Table of maximum zone-centre phonon frequency without LO shift, band gap and minimum optical phonon frequency for crystals of three elements

This table holds 6 crystals of three elements. Its columns give the maximum zone-centre phonon frequency without LO shift, band gap and minimum optical phonon frequency. All values came from PBE+D3(BJ) calculations in GPAW.

| crystal | structure | max. phonon at Γ, no LO shift (cm⁻¹) | band gap (eV) | min. optical phonon at Γ (cm⁻¹) |
|---|---|---|---|---|
| ZnHgSe2 | P3m1 | 210.3 | 0.00 | 26 |
| Zn2TeSe | P3m1 | 215.0 | 0.57 | 42 |
| AsPTe3 | C2/m | 277.9 | 0.18 | 50 |
| ReMoSe4 | P-6m2 | 337.8 | 0.00 | 31 |
| Zr2Hf3S10 | P-3m1 | 350.4 | 0.71 | 16 |
| NbWS4 | P-6m2 | 420.2 | 0.00 | 28 |

Minimum optical phonon frequency and band gap showed no clear relation in this table.